### Calculated band gaps of crystals of space group P3m1 that contain sulfur

Using GPAW 26.7.0 at the PBEsol level, the band gaps were computed for 6 crystals of space group P3m1 that contain sulfur, and the table below reports them. A prior relaxation with PBE provided the crystal structures on which these calculations are based. Unlike the other columns, the mean atomic mass comes from the formula of each crystal rather than from the calculations.

```
crystal,mean atomic mass (u),band gap (eV)
Sc2CS,33,1.250
ZnS,49,1.884
Cu2SeS,60,0.000
Zn2CdSeS2,64,0.424
ZnCdHgS3,79,0.345
Hg2SeS,128,0.000
```

If the crystals that contain selenium are taken separately, their 3 values of band gap average 0.141 eV, whereas the others average 1.160 eV. In general, a larger band gap goes along with a lower mean atomic mass in these crystals, with some exceptions. A counterexample appears with ZnCdHgS3 and Cu2SeS: with 0.345 eV against 0.000 eV, ZnCdHgS3 has the larger band gap, and still its mean atomic mass is higher, at 79 u compared with 60 u.